Calculated ionisation energy, band gap and electron affinity of films that contain phosphorus

Calculations with RPBE, carried out in SIESTA, yielded the ionisation energy, band gap and electron affinity of the 9 films that contain phosphorus shown in the table. The structures used had been relaxed beforehand with PBEsol.

\begin{tabular}{lrrrrr}
\hline
crystal & crystal structure & film & ionisation energy (eV) & band gap (eV) & electron affinity (eV) \\
\hline
In4AsP2N(11-20) & R3m & 8.1 Å & 5.03 & 0.934 & 4.1 \\
AgPS3(010) & C2/m & 10.1 Å & 5.06 & 1.524 & 3.5 \\
Ga3As2P(10-10) & P6\_3mc & 3.4 Å & 5.06 & 2.010 & 3.0 \\
Al5AsP2N2(11-20) & R3m & 3.6 Å & 5.25 & 1.840 & 3.4 \\
AlIn3P4(11-20) & P3m1 & 8.1 Å & 5.28 & 1.902 & 3.4 \\
AlInSbP(11-20) & R3m & 10.5 Å & 4.44 & 0.363 & 4.1 \\
ScPO4(110) & I4\_1/amd & 4.7 Å & 7.62 & 4.128 & 3.5 \\
AlIn2AsP2(11-20) & P3m1 & 4.1 Å & 5.34 & 1.983 & 3.4 \\
Al3As2P(100) & I-4m2 & 4.0 Å & 5.44 & 2.006 & 3.4 \\
\hline
\end{tabular}

A general tendency is observed for the band gap and the ionisation energy to rise together. The tendency is not followed by Ga3As2P(10-10) and AlIn3P4(11-20). Although the band gap of Ga3As2P(10-10) is larger (2.010 eV against 1.902 eV), its ionisation energy is lower than that of AlIn3P4(11-20) (5.06 eV against 5.28 eV). The ionisation energy ranges from 4.44 eV for AlInSbP(11-20) to 7.62 eV for ScPO4(110).